**Computed minimum direct gaps of some crystals of space group P-4m2**

Calculations with PBEsol+D3 in GPAW 26.7.0 give the minimum direct gaps of the 6 crystals of space group P-4m2 collected in the table. The geometries were not relaxed with the method used here but beforehand with PBE. The mean atomic mass needs no calculation of this kind, since it follows from the formula alone.

| crystal | mean atomic mass (u) | minimum direct gap (eV) |
|---|---|---|
| Cu3Ag3N2 | 68 | 0.516 |
| Zn3CdTe2S2 | 78 | 0.707 |
| AlInP2 | 51 | 1.507 |
| GaAlP2 | 40 | 1.494 |
| Zn3CdTe2Se2 | 90 | 0.626 |
| GaAlAs2 | 62 | 0.814 |

- Looking down the column for minimum direct gap, we find the largest value for AlInP2 (1.507 eV) and the smallest for Cu3Ag3N2 (0.516 eV).
- There is a tendency for minimum direct gap and mean atomic mass to run in opposite directions: a larger minimum direct gap generally comes with a lower mean atomic mass.
- An exception is Zn3CdTe2S2: its minimum direct gap is larger than that of Cu3Ag3N2 (0.707 eV against 0.516 eV), yet its mean atomic mass is higher (78 u against 68 u).
- Among the crystals listed, 3 contain aluminium. Their minimum direct gap averages 1.272 eV, compared with 0.616 eV for the others.